**A table of density and minimum optical phonon frequency for crystals that contain nitrogen**

The values in the table are the density and minimum optical phonon frequency of 9 crystals that contain nitrogen, each calculated with MACE-MPA-0+D3(BJ) in MACE.

| crystal | density (g/cm³) | min. optical phonon at Γ (cm⁻¹) |
|---|---|---|
| B3PN2 (Amm2) | 2.33 | −302.72 |
| ScBN2 (Pmn2_1) | 3.97 | −247.01 |
| YScAlN3 (Imm2) | 4.92 | −232.78 |
| Al3B5N8 (Amm2) | 2.48 | −151.56 |
| GaInAsN (Cm) | 5.68 | 29.02 |
| Ca2TaGaN4 (P4mm) | 5.84 | 83.99 |
| ScAl2GaN4 (P4mm) | 4.89 | 98.02 |
| AlGa2N3 (P3m1) | 5.21 | 111.12 |
| YInN2 (I4_1/amd) | 7.07 | 113.12 |

The highest minimum optical phonon frequency belonged to YInN2 (113.12 cm⁻¹), the lowest to B3PN2 (−302.72 cm⁻¹). Crystals with a higher density mostly had a higher minimum optical phonon frequency as well. A counterexample came from GaInAsN and ScAl2GaN4: with 5.68 g/cm³ the density of GaInAsN was higher than the 4.89 g/cm³ of ScAl2GaN4, but its minimum optical phonon frequency of 29.02 cm⁻¹ was lower than 98.02 cm⁻¹. The expected order also failed to hold for Ca2TaGaN4 and AlGa2N3. It was Ca2TaGaN4 that had the higher density, 5.84 g/cm³ against 5.21 g/cm³, but the minimum optical phonon frequency of Ca2TaGaN4 was lower, 83.99 cm⁻¹ against 111.12 cm⁻¹ for AlGa2N3. The density hardly separated YScAlN3 from ScAl2GaN4 (4.92 g/cm³ against 4.89 g/cm³). The minimum optical phonon frequency did, at −232.78 cm⁻¹ against 98.02 cm⁻¹. In the table of phonon frequencies, a negative value stood for an imaginary frequency, which meant that the structure was not stable in this form.